The table lists the density of states near the Fermi level and lattice parameter a of 15 crystals of space group Pmc2_1 that contain silicon. All values were calculated with PBE in the unnamed code.

| crystal | DOS within 0.2 eV of the Fermi level (states/eV per atom) | a (Å) |
|---|---|---|
| TiWSi2 | 0.7 | 3.958 |
| NbWSi2 | 0.7 | 4.131 |
| ZrWSi2 | 0.7 | 3.987 |
| HfWSi2 | 0.6 | 4.044 |
| VWSi2 | 0.6 | 4.049 |
| TaPt2Si | 0.5 | 4.504 |
| TiPdSi2 | 0.4 | 3.744 |
| NiIrSi2 | 0.3 | 3.319 |
| YNbSi2 | 0.3 | 3.817 |
| HfTiSi2 | 0.3 | 3.720 |
| PdPtSiGe | 0.3 | 3.632 |
| ScNbSi2 | 0.3 | 3.730 |
| NiPdSi2 | 0.3 | 3.399 |
| Pt2SiGe | 0.2 | 3.700 |
| Si2GeC | 0.1 | 3.455 |

In most cases, a larger lattice parameter a goes with a higher density of states near the Fermi level. TaPt2Si and TiWSi2 go against this tendency. The lattice parameter a of TaPt2Si is larger, 4.504 Å against 3.958 Å. Yet its density of states near the Fermi level is lower, 0.5 states/eV per atom against 0.7 states/eV per atom. The lattice parameter a is largest for TaPt2Si, with 4.504 Å. It is smallest for NiIrSi2, with 3.319 Å. Consider TiWSi2 3.958 Å, ZrWSi2 3.987 Å, HfWSi2 4.044 Å. Only one element changes, going down its group. The lattice parameter a grows each time. The lattice parameter a averages 4.034 Å over the 5 crystals that contain tungsten. Over the rest it averages 3.702 Å.